Computed band gaps for a set of crystals of space group P4/mmm

Here we compare 8 crystals of space group P4/mmm in terms of their band gaps. The values were computed with PBE, using SIESTA 5.4.2. These calculations start from structures previously relaxed with PBEsol. The mean atomic mass column needs no calculation, since it is fixed by the formula of each crystal.

\begin{tabular}{lrr}
\hline
crystal & mean atomic mass (u) & band gap (eV) \\
\hline
ZrHfPb2O6 & 78.01 & 2.400 \\
RbLaTa2O7 & 63.48 & 2.243 \\
Zr3SnPb2O9 & 63.38 & 2.150 \\
SrCaHf2O6 & 58.07 & 3.710 \\
MnFeCo6 & 58.05 & 0.000 \\
Fe6CoNi5 & 57.29 & 0.000 \\
Mn6AlNiC2 & 43.93 & 0.000 \\
Sr2MnFeO6 & 38.20 & 0.000 \\
\hline
\end{tabular}

On the whole, the mean atomic mass is higher in crystals whose band gap is larger, although not in every case. A counterexample is provided by SrCaHf2O6 and RbLaTa2O7. With a band gap of 3.710 eV, SrCaHf2O6 lies above RbLaTa2O7 at 2.243 eV, but its mean atomic mass, at 58.07 u, is lower than the 63.48 u found for RbLaTa2O7. If we separate out the 5 crystals that contain oxygen, their mean band gap comes to 2.101 eV, while the rest average 0.000 eV.